Using PBEsol as implemented in VASP, we computed the elastic constant C12 and heat capacity at 300 K of 11 crystals of two elements, and the table shows them side by side.

<table>
<tr><th>crystal</th><th>C12 (GPa)</th><th>isobaric heat capacity at 300 K (J/(K·mol of atoms))</th></tr>
<tr><td>SiSe2 (P4_12_12)</td><td>1.44</td><td>22.62</td></tr>
<tr><td>K3Sb (P6_3/mmc)</td><td>11.48</td><td>25.36</td></tr>
<tr><td>LiHg (CsCl type)</td><td>33.01</td><td>24.59</td></tr>
<tr><td>BeSe (zinc blende)</td><td>53.79</td><td>19.77</td></tr>
<tr><td>CaPd (CsCl type)</td><td>55.01</td><td>25.04</td></tr>
<tr><td>ZrSe (WC type)</td><td>80.84</td><td>23.59</td></tr>
<tr><td>NiAs (NiAs type)</td><td>133.51</td><td>24.37</td></tr>
<tr><td>HfNi2 (cubic Laves)</td><td>143.12</td><td>24.56</td></tr>
<tr><td>V3Ir (Pm-3n)</td><td>148.11</td><td>23.39</td></tr>
<tr><td>AgPt (P-3m1)</td><td>152.37</td><td>25.31</td></tr>
<tr><td>TaW2 (I4/mmm)</td><td>189.71</td><td>24.13</td></tr>
</table>

As far as this table goes, heat capacity at 300 K and elastic constant C12 appear unrelated. Those that contain selenium, 3 in all, reach a mean heat capacity at 300 K of 21.99 J/(K·mol of atoms), while the remaining crystals average 24.59 J/(K·mol of atoms). The highest heat capacity at 300 K in the table belongs to K3Sb, at 25.36 J/(K·mol of atoms), and the lowest heat capacity at 300 K to BeSe, at 19.77 J/(K·mol of atoms). A close match in heat capacity at 300 K does not guarantee one in elastic constant C12. LiHg (24.59 J/(K·mol of atoms)) and HfNi2 (24.56 J/(K·mol of atoms)) show this, with elastic constants C12 of 33.01 GPa and 143.12 GPa.